## Lanthanum vacancies and their calculated maximum shift of a host atom, defect formation energy and outward shift of the neighbours

What you see in the table are the maximum shift of a host atom, defect formation energy and outward shift of the neighbours of 13 lanthanum vacancies, calculated with PBEsol using Quantum ESPRESSO.

```
crystal,crystal structure,defect,max. shift of a host atom (Å),defect formation energy (eV),mean outward shift of neighbours (Å)
LaYAl2O6,R32,"La vacancy, cell of 39 atoms",0.1,13.0,0.07
LaRh3B2,P6/mmm,"La vacancy, cell of 35 atoms",0.5,3.0,-0.03
LaZn3Si2,P6/mmm,"La vacancy, cell of 35 atoms",0.3,3.5,0.01
LaY3N4,Cmmm,"La vacancy, cell of 31 atoms",0.2,7.5,0.16
LaMgNi4,F-43m,"La vacancy, cell of 23 atoms",0.7,2.8,-0.16
La2CrFeO6,R-3,"La vacancy, cell of 29 atoms",0.2,7.8,0.19
LaCu2Ge2,I4/mmm,"La vacancy, cell of 24 atoms",0.0,4.7,-0.01
La2O3,P-3m1,"La vacancy, +1.5% biaxial strain in the (0001) plane, cell of 29 atoms",0.9,12.5,0.33
LaMnSi,P4/nmm,"La vacancy, cell of 23 atoms",0.1,3.1,-0.04
LaYCuO4,I4mm,"La vacancy, cell of 34 atoms",0.2,12.7,0.10
La2SO2,P-3m1,"La vacancy, cell of 29 atoms",0.4,12.4,0.35
La5YO9,P3m1,"La vacancy (site 3 of 5), cell of 44 atoms",0.9,12.8,0.35
LaCuSO,P4/nmm,"La vacancy, cell of 31 atoms",0.2,9.5,0.20
```

If you scan the defect formation energy column, the top value belongs to the La vacancy in LaYAl2O6 with 13.0 eV and the bottom value to the La vacancy in LaMgNi4 with 2.8 eV. The outward shift of the neighbours and the defect formation energy mostly go up together here. Where the outward shift of the neighbours is larger, the defect formation energy is usually higher too. One pair that breaks the pattern is the La vacancy in La2SO2 and the La vacancy in LaYAl2O6. The outward shift of the neighbours of the La vacancy in La2SO2 is 0.35 Å and that of the La vacancy in LaYAl2O6 is 0.07 Å, yet the defect formation energy of the La vacancy in La2SO2, 12.4 eV, is lower than the 13.0 eV of the La vacancy in LaYAl2O6. A quick split helps here: the 7 crystals that contain oxygen come to 11.5 eV in mean defect formation energy, the others to 4.1 eV.